Calculated defect formation energy and maximum gap near the Fermi level of point defects in crystals that contain gold

For 16 point defects in crystals that contain gold, the defect formation energy and maximum gap near the Fermi level were calculated in VASP 6.6.1 at the PBEsol level and are listed in the table.

```
crystal,crystal structure,defect,defect formation energy (eV),max. gap near the Fermi level (eV)
CrAuS2,R-3m,"S vacancy, cell of 31 atoms",2.3,0.3
AgAuO,Cmme,"Ag-on-Au antisite, cell of 24 atoms",-0.2,0.4
RbAu,CsCl type,"Au vacancy, cell of 31 atoms",-0.4,0.4
Y3Au3Sb4,I-43d,"Y vacancy, cell of 39 atoms",4.4,0.5
Cu2AuI3,P3m1,"Cu vacancy (site 2 of 4), cell of 35 atoms",-0.2,0.6
Au3PS3,R3c,"S-on-P antisite, cell of 28 atoms",1.3,0.6
AgAuF4,I4/mcm,"Ag-on-Au antisite, cell of 24 atoms",-0.2,0.7
Na3AuS2,R-3c,"H interstitial, cell of 25 atoms",1.5,1.0
KAuCl4,P2_1/c,"Au vacancy (site 2 of 2), cell of 23 atoms",2.6,1.2
CsAuCl3,I4/mmm,"Cl-on-Au antisite (4-fold site), cell of 30 atoms",1.0,1.4
Li2AgAuO2,Fmmm,"Au vacancy, cell of 35 atoms",0.9,1.5
RbAuSe,Cmcm,"Rb-on-Au antisite, +1.5% biaxial strain in the (001) plane, cell of 24 atoms",-0.2,1.6
SrAu2O4,I4_1/a,"O interstitial, cell of 29 atoms",1.4,1.6
LiAuO,Cmme,"Au vacancy, cell of 23 atoms",0.9,1.6
LiLa4AuO8,Cmmm,"Au-on-La antisite (site 2 of 2), cell of 28 atoms",8.6,1.7
Cs4Au6S5,P31m,"Cs interstitial, cell of 31 atoms",0.8,2.2
```

Of all entries, the Cs interstitial in Cs4Au6S5 reaches the largest maximum gap near the Fermi level with 2.2 eV, while the S vacancy in CrAuS2 stays at 0.3 eV, the smallest value listed. No clear trend connects the maximum gap near the Fermi level with the defect formation energy here. Crystals that contain lithium (3 of them) average 1.6 eV in maximum gap near the Fermi level, compared with 1.0 eV for the remaining entries. Energies of the neutral defects here are computed for atoms taken from or given to the pure elements.